This table collects calculated density, band gap and mean nearest-neighbour distance for 11 crystals of space group R-3. The calculations used PBE and were carried out in CP2K 2026.2.

| crystal | density (g/cm³) | band gap (eV) | mean nearest-neighbour distance (Å) |
|---|---|---|---|
| CaTiO3 | 3.62 | 3.7 | 1.9711 |
| Y2PtSnO6 | 6.79 | 0.0 | 2.1756 |
| TaAl10Co | 4.56 | 0.0 | 2.6915 |
| Y6TeO12 | 5.32 | 2.0 | 2.1389 |
| SnPb6Te7 | 7.61 | 0.7 | 3.2560 |
| NbAl10Co | 3.76 | 0.0 | 2.6916 |
| NaTaO3 | 6.29 | 4.8 | 2.0139 |
| SiGe3O8 | 5.90 | 0.9 | 1.8696 |
| Hf2ZnHgO6 | 9.54 | 1.8 | 2.0609 |
| Sc3GaO6 | 4.16 | 4.2 | 2.0537 |
| NbAg2BiO6 | 7.51 | 0.0 | 2.0927 |

A mean band gap of 2.2 eV is found for the 8 crystals that contain oxygen. The other crystals average 0.2 eV. There is an inverse tendency: where the band gap is larger, the mean nearest-neighbour distance is usually smaller. One exception is Sc3GaO6 compared with SiGe3O8. Its band gap of 4.2 eV exceeds the 0.9 eV of SiGe3O8, while its mean nearest-neighbour distance of 2.0537 Å is larger than the 1.8696 Å of SiGe3O8. The tendency also fails for SnPb6Te7 relative to Y2PtSnO6. The band gap of SnPb6Te7 is larger (0.7 eV compared with 0.0 eV), whereas its mean nearest-neighbour distance is larger, with 3.2560 Å compared with 2.1756 Å.